### Crystals that contain titanium and their formation energy, density and volume per atom

For 8 crystals that contain titanium, the formation energy, density and volume per atom were calculated with PBE. The calculations were run in GPAW 26.7.0, and the results are collected in the table below.

```
crystal    structure  formation energy (eV/atom)  density (g/cm³)  volume per atom (Å³)
Ti3Hg          Pm-3n                       −0.11             8.14                 17.55
TiGe2         I4/mmm                       −0.26             6.53                 16.38
TiW        CsCl type                        0.11            11.99                 16.04
HfTi3Si4      Pmc2_1                       −0.76             5.78                 15.59
ZrTiPb2O6       Amm2                       −2.38             7.63                 14.14
TiCu2Pt        F-43m                       −0.36            10.87                 14.13
Sr2HfTiO6       I4/m                       −3.21             6.29                 13.13
TiMoN2          Pmm2                       −1.05             7.22                  9.87
```

The formation energy ranges from −3.21 eV/atom for Sr2HfTiO6 to 0.11 eV/atom for TiW. The volume per atom and the formation energy tend to increase together. Ti3Hg and TiW run against this tendency. Ti3Hg has the larger volume per atom (17.55 Å³ against 16.04 Å³), yet its formation energy is lower (−0.11 eV/atom against 0.11 eV/atom). With volumes per atom of 14.14 Å³ and 14.13 Å³, ZrTiPb2O6 and TiCu2Pt are close in volume per atom. In formation energy they are far apart, at −2.38 eV/atom and −0.36 eV/atom.